The following table gives band gaps for 10 crystals of four elements. The values were obtained with WC, as implemented in FLEUR. Before these calculations, all structures had been relaxed with PBEsol. Only the chemical formula is needed for the mean atomic mass, so it is not a result of the calculations.

```
crystal            band gap (eV)  mean atomic mass (u)
CuAgAuBi (P3m1)             0.00                144.34
ZrHfTi2Ge4 (Pmm2)           0.00                 82.00
Fe2Ni4PdPt (Pmmm)           0.00                 81.00
WMoSi3Ge (Amm2)             0.00                 72.78
CaGaSnH (P3m1)              0.20                 57.38
AlCuAs2P2 (C2)              0.84                 50.39
Sr2ZrSnO6 (I4/m)            4.09                 48.12
CaYPS (P4/mmm)              0.00                 48.00
YSc2AlN4 (Cm)               0.32                 32.73
ScAlB2N4 (P3m1)             1.88                 18.70
```

Sr2ZrSnO6 and CaYPS have almost the same mean atomic mass (48.12 u and 48.00 u) but clearly different band gap (4.09 eV and 0.00 eV). As a tendency, the band gap is smaller for the crystals with a higher mean atomic mass. CaGaSnH and CaYPS run against this tendency. The mean atomic mass is 57.38 u for CaGaSnH and 48.00 u for CaYPS, but the band gap of CaGaSnH, 0.20 eV, is larger than that of CaYPS, 0.00 eV. The same holds for Sr2ZrSnO6 relative to YSc2AlN4: the mean atomic mass is higher for Sr2ZrSnO6 (48.12 u vs. 32.73 u), whereas the band gap is larger (4.09 eV vs. 0.32 eV).